**Results for crystals that contain potassium: density and mean nearest-neighbour distance**

Below are 14 crystals that contain potassium with their density and mean nearest-neighbour distance. The values come from calculations with SevenNet-l3i5+D3(BJ), run in SevenNet 0.13.0.

| crystal | structure | density (g/cm³) | mean nearest-neighbour distance (Å) |
|---|---|---|---|
| K3Ta3B2O12 | P-62m | 5.45 | 1.85 |
| KZr2AlO6 | Pmmm | 3.90 | 2.04 |
| KAuO2 | P2_1/c | 6.89 | 2.18 |
| KLaZr2O6 | Amm2 | 5.24 | 2.19 |
| K2BaSnO4 | C2/m | 4.76 | 2.33 |
| Rb2KAsCl3F3 | Fmm2 | 2.97 | 2.49 |
| KNbCl6 | F-43m | 2.40 | 2.52 |
| K2Na2I2O | I4/mmm | 3.09 | 2.58 |
| KF | rock salt | 2.53 | 2.67 |
| KYS2 | R-3m | 3.16 | 2.85 |
| K4NaCl5 | C2/m | 2.06 | 2.99 |
| K2BrCl | R-3m | 2.44 | 3.18 |
| CsK3Cl4 | R-3m | 2.44 | 3.18 |
| K3Bi | Fm-3m | 3.48 | 3.70 |

Of these crystals, KAuO2 has the highest density, at 6.89 g/cm³. K4NaCl5 has the lowest density, at 2.06 g/cm³. A larger mean nearest-neighbour distance goes with a lower density in most cases here. K3Bi and KNbCl6 go against this. The mean nearest-neighbour distance of K3Bi is larger, 3.70 Å against 2.52 Å. Yet its density is higher, 3.48 g/cm³ against 2.40 g/cm³. Averaged over the 6 crystals that contain oxygen, the density is 4.89 g/cm³. For the others it is 2.69 g/cm³.